Here we collect the maximum zone-centre phonon frequency without LO shift and volume per atom of 10 crystals that contain indium. The values come from calculations with PBE, run in the unnamed plane-wave code.

| crystal | max. phonon at Γ, no LO shift (cm⁻¹) | volume per atom (Å³) |
|---|---|---|
| GaInBiP (R3m) | 303.6 | 29.7 |
| GaIn2As2P (P3m1) | 334.1 | 26.6 |
| AlIn4Sb3N2 (R3m) | 479.4 | 26.3 |
| InCuSe2 (I-42d) | 196.9 | 25.4 |
| GaInP2 (Pmn2_1) | 350.8 | 23.5 |
| Ga2InP3 (P3m1) | 356.6 | 22.7 |
| InCu7O4 (C2/m) | 626.3 | 14.7 |
| AlIn2N3 (P6_3mc) | 761.0 | 14.2 |
| In5BN6 (Pmm2) | 943.5 | 14.2 |
| YIn3N4 (Cmmm) | 544.5 | 13.5 |

In most cases, a larger volume per atom comes with a lower maximum zone-centre phonon frequency without LO shift. GaIn2As2P and InCuSe2 break the pattern. The volume per atom is 26.6 Å³ for GaIn2As2P and 25.4 Å³ for InCuSe2. The maximum zone-centre phonon frequency without LO shift is 334.1 cm⁻¹ for GaIn2As2P and 196.9 cm⁻¹ for InCuSe2, so that of GaIn2As2P is higher. We can split the table in two. The 4 crystals that contain nitrogen average 682.1 cm⁻¹ in maximum zone-centre phonon frequency without LO shift. The others average 361.4 cm⁻¹. The maximum zone-centre phonon frequency without LO shift is highest for In5BN6, at 943.5 cm⁻¹. It is lowest for InCuSe2, at 196.9 cm⁻¹.